## Table of change in volume per atom and distance to the site's neighbours for bromine-doped crystals

MACE was used with MACE-MPA-0+D3(BJ) for all entries. The table holds change in volume per atom and distance to the site's neighbours. It covers 13 bromine-doped crystals.

```
crystal	crystal structure	defect	change in volume (%)	mean distance to neighbours (Å)
Zn2TeSe	Pm	Br-doped, cell of 24 atoms	-0.6	2.72
Ga2SeS	P3m1	Br-doped, cell of 48 atoms	-0.2	2.65
In4Te2SeS	P3m1	Br-doped, cell of 32 atoms	0.1	2.83
Sn3Se2S4	P-3m1	Br-doped, cell of 36 atoms	0.4	2.88
BiSbTe2Se	R3m	Br-doped, cell of 30 atoms	0.4	3.07
W2SeS3	P3m1	Br-doped, cell of 36 atoms	0.4	2.62
Cs2NaLaCl6	Fm-3m	Br-doped, cell of 30 atoms	0.8	2.87
W3MoSe8	Pmm2	Br-doped, cell of 24 atoms	0.9	2.58
MoSe2	P6_3/mmc	Br-doped, cell of 24 atoms	1.4	2.64
Bi2Sb2Te5S	Pm	Br-doped, cell of 40 atoms	1.4	3.12
ZrS2	CdI2 type	Br-doped, cell of 27 atoms	2.0	2.82
SnSeS	P3m1	Br-doped, cell of 27 atoms	2.3	2.88
Mo2TeSe2S	P3m1	Br-doped, cell of 24 atoms	2.5	2.67
```

Among these crystals, Br-doped Bi2Sb2Te5S has the largest distance to the site's neighbours. Br-doped W3MoSe8 has the smallest one. The distance to the site's neighbours and the change in volume per atom show no clear relation in this table. Group the crystals by whether they contain molybdenum. The 3 that do average 2.63 Å in distance to the site's neighbours. The others average 2.85 Å. Compare Br-doped Ga2SeS with Br-doped MoSe2. The distance to the site's neighbours is almost equal, 2.65 Å against 2.64 Å. The change in volume per atom is not: -0.2 % against 1.4 %.